Here we look at 7 crystals of space group R-3m that contain chlorine. For each one, the lattice parameter c, volume per atom and minimum direct gap were computed with optB88-vdW, using CP2K 2026.2, and the results are collected in the table.

```
crystal,c (Å),volume per atom (Å³),minimum direct gap (eV)
Li4NCl,19.718,12.5,2.02
HfNCl,27.592,16.9,2.60
ZrNCl,27.559,17.4,2.15
CdCl2,17.314,25.2,3.36
Ca2PCl,20.219,25.4,1.73
Sr2PCl,21.329,30.1,1.47
Ba2PCl,22.847,35.8,1.41
```

The largest minimum direct gap belongs to CdCl2 (3.36 eV), the smallest to Ba2PCl (1.41 eV). There is a tendency here, though not a strict law. A larger volume per atom generally goes with a smaller minimum direct gap. Not every pair follows this rule. CdCl2 has a larger volume per atom than Li4NCl (25.2 Å³ against 12.5 Å³), yet its minimum direct gap is larger: 3.36 eV against 2.02 eV. In Ca2PCl 1.73 eV, Sr2PCl 1.47 eV, Ba2PCl 1.41 eV, a single element is replaced by the next one down its group each time, and the minimum direct gap goes down with each replacement.